Using SIESTA 5.4.2, the formation energy, volume per atom and lattice parameter c of 6 crystals of space group R-3m that contain fluorine were calculated with PBE+D3(BJ). The results are set out in the table below.

| crystal | formation energy (eV/atom) | volume per atom (Å³) | c (Å) |
|---|---|---|---|
| SrCaF4 | -4.12 | 15.1 | 19.53 |
| BaCaF4 | -4.05 | 16.9 | 20.17 |
| LiAlF4 | -3.35 | 9.7 | 15.84 |
| CaPbF4 | -3.26 | 15.8 | 19.88 |
| LiInF4 | -2.82 | 11.8 | 16.69 |
| LiGaF4 | -2.82 | 10.3 | 15.89 |

Every crystal holds the same place in the ranking by volume per atom as in the ranking by lattice parameter c. Among the crystals listed, 3 contain calcium. Their lattice parameter c averages 19.86 Å, compared with 16.14 Å for the others.